Computed values: formation energy and density of states near the Fermi level of crystals of space group Pm-3n

This table holds calculated formation energy and density of states near the Fermi level for 12 crystals of space group Pm-3n. The method was r2SCAN, run in the unnamed plane-wave code.

```
crystal  formation energy (eV/atom)  DOS within 0.2 eV of the Fermi level (states/eV per atom)
Ti3Ir                         −0.62                                                       1.25
Nb3Ir                         −0.49                                                       0.56
Nb3Ge                         −0.34                                                       1.34
Mo3Si                         −0.33                                                       0.47
AlMo3                         −0.26                                                       0.43
V3Al                          −0.16                                                       1.82
Fe3As                         −0.03                                                       0.56
V3Cu                           0.03                                                       1.16
NiMo3                          0.06                                                       1.04
Re3Si                          0.23                                                       0.88
Re3Ge                          0.51                                                       0.89
Re3Sn                          0.69                                                       0.98
```

Sorting by density of states near the Fermi level does not sort by formation energy. In this set they seem unrelated. For the 3 crystals that contain rhenium, the formation energy averages 0.48 eV/atom. For all the others it averages −0.24 eV/atom. Going down a group gives a clean trend here: Re3Si 0.23 eV/atom, Re3Ge 0.51 eV/atom, Re3Sn 0.69 eV/atom. The formation energy increases each time.